# Calculated volume per atom and density for a set of crystals of space group P4/nmm

Calculations with GPAW 26.7.0 at the r2SCAN level supply the volume per atom and density of the 11 crystals of space group P4/nmm assembled in the table.

| crystal | volume per atom (Å³) | density (g/cm³) |
|---|---|---|
| CaHF | 13.405 | 2.481 |
| MgHF | 9.534 | 2.572 |
| KMgSb | 31.777 | 3.225 |
| CsRbSe | 46.733 | 3.522 |
| SrHF | 16.478 | 3.615 |
| LiBe2Ge2 | 14.495 | 3.900 |
| NaBe2Ge2 | 15.434 | 4.008 |
| NaCuSe | 18.790 | 4.875 |
| MgZnO2 | 9.539 | 5.295 |
| Cu2Si | 12.796 | 6.712 |
| TiTa | 17.702 | 10.732 |

The volume per atom spans the range from 9.534 Å³ for MgHF to 46.733 Å³ for CsRbSe. No consistent connection between the density and the volume per atom emerges from these data. The density of a crystal is the mean atomic mass divided by the volume per atom. With the mass in u and the volume in Å³, multiplying by 1.6605 gives the density in g/cm³. In the sequence MgHF 9.534 Å³, CaHF 13.405 Å³, SrHF 16.478 Å³, which differs only in one element taken from successive rows of a group, the volume per atom increases monotonically.